Crystals that contain thorium, density, maximum zone-centre phonon frequency without LO shift, mean nearest-neighbour distance and minimum optical phonon frequency

I calculated the density, maximum zone-centre phonon frequency without LO shift, mean nearest-neighbour distance and minimum optical phonon frequency of 18 crystals that contain thorium with MACE-MPA-0 in MACE, and the table below lists the results.

| crystal | density (g/cm³) | max. phonon at Γ, no LO shift (cm⁻¹) | mean nearest-neighbour distance (Å) | min. optical phonon at Γ (cm⁻¹) |
|---|---|---|---|---|
| Th2Au (I4/mcm) | 13.01 | 114 | 3.14 | 49.2 |
| ThP2 (P4/nmm) | 7.54 | 286 | 2.85 | -259.1 |
| ThGaSi (I-4m2) | 8.56 | 396 | 2.67 | 82.5 |
| ThBaTe4 (C2/m) | 6.75 | 160 | 3.19 | 34.3 |
| ThAl2C (R-3m) | 6.53 | 1013 | 2.12 | -214.3 |
| ThPdSn (half-Heusler) | 9.60 | 129 | 2.95 | 118.2 |
| ThAu (Cmcm) | 13.48 | 101 | 3.07 | 48.0 |
| ThB6 (Pm-3m) | 7.13 | 1335 | 1.82 | 130.8 |
| ThHf2O6 (C2/m) | 8.47 | 669 | 2.07 | 83.0 |
| ThGa2 (I4_1/amd) | 9.19 | 257 | 2.72 | 56.7 |
| ThAl8Fe4 (I4/mmm) | 5.71 | 333 | 2.62 | 96.9 |
| Th2BiIO2 (P4mm) | 10.22 | 326 | 2.71 | 74.8 |
| ThInIr (P-62m) | 13.05 | 170 | 2.91 | 58.6 |
| Th2ZrO6 (P-3m1) | 8.78 | 592 | 2.31 | -72.8 |
| ThP2C (R-3m) | 7.61 | 991 | 1.99 | -314.9 |
| ThFe2SiC (Cmcm) | 9.03 | 687 | 2.09 | 80.3 |
| Th2PIO2 (P4mm) | 8.27 | 464 | 2.63 | 55.2 |
| Th2AlAu3 (P-6m2) | 12.98 | 223 | 2.91 | -28.8 |

I get the lowest minimum optical phonon frequency for ThP2C (-314.9 cm⁻¹) and the highest minimum optical phonon frequency for ThB6 (130.8 cm⁻¹). I find no clear relation between the mean nearest-neighbour distance and the minimum optical phonon frequency in this table. I split the table: the 3 crystals that contain phosphorus average -172.9 cm⁻¹ in minimum optical phonon frequency, the remaining ones 39.8 cm⁻¹. For ThAl2C and ThFe2SiC the mean nearest-neighbour distance is almost the same (2.12 Å, 2.09 Å). The minimum optical phonon frequency is not: -214.3 cm⁻¹ for ThAl2C, 80.3 cm⁻¹ for ThFe2SiC. Negative values in this phonon table are imaginary frequencies. If a structure has one, I take it that the structure is not stable as it stands here. I should keep in mind that some of these crystals are only hypothetical. The calculations say nothing about whether they can be made.